# Calculated density and mean nearest-neighbour distance for crystals of space group P-6m2 that contain bismuth

The table below lists the density and mean nearest-neighbour distance of 13 crystals of space group P-6m2 that contain bismuth, calculated with r2SCAN in VASP 6.6.1. Unlike the other columns, the mean atomic mass was not calculated but taken from the formula.

<table>
<tr><th>crystal</th><th>density (g/cm³)</th><th>mean nearest-neighbour distance (Å)</th><th>mean atomic mass (u)</th></tr>
<tr><td>Be3InBi2P</td><td>6.4</td><td>2.455</td><td>84</td></tr>
<tr><td>Zn3BiAs2P</td><td>5.2</td><td>2.469</td><td>84</td></tr>
<tr><td>In3Ni8Bi</td><td>10.1</td><td>2.513</td><td>85</td></tr>
<tr><td>Mg3BiAs2P</td><td>3.7</td><td>2.557</td><td>66</td></tr>
<tr><td>InCu3AgBi</td><td>9.5</td><td>2.611</td><td>104</td></tr>
<tr><td>InAu2Bi</td><td>12.4</td><td>2.835</td><td>179</td></tr>
<tr><td>Ba6LiBiN2</td><td>4.8</td><td>2.943</td><td>107</td></tr>
<tr><td>Ba2Ag2BiAs</td><td>7.0</td><td>3.033</td><td>129</td></tr>
<tr><td>K3Ag3Bi2</td><td>5.6</td><td>3.082</td><td>107</td></tr>
<tr><td>Ba2AgAuBi2</td><td>8.3</td><td>3.137</td><td>166</td></tr>
<tr><td>In2BiSb3</td><td>7.7</td><td>3.148</td><td>134</td></tr>
<tr><td>Rb3Ag3Bi2</td><td>5.8</td><td>3.173</td><td>125</td></tr>
<tr><td>Cs3Ag3Bi2</td><td>5.7</td><td>3.287</td><td>143</td></tr>
</table>

- Of all the crystals here, Cs3Ag3Bi2 has the largest mean nearest-neighbour distance (3.287 Å), while Be3InBi2P has the smallest (2.455 Å).
- On the whole, the mean nearest-neighbour distance tends to be larger where the mean atomic mass is higher.
- Compare InAu2Bi and Rb3Ag3Bi2: the mean atomic mass is higher for InAu2Bi (179 u, against 125 u), but the mean nearest-neighbour distance is smaller (2.835 Å, against 3.173 Å).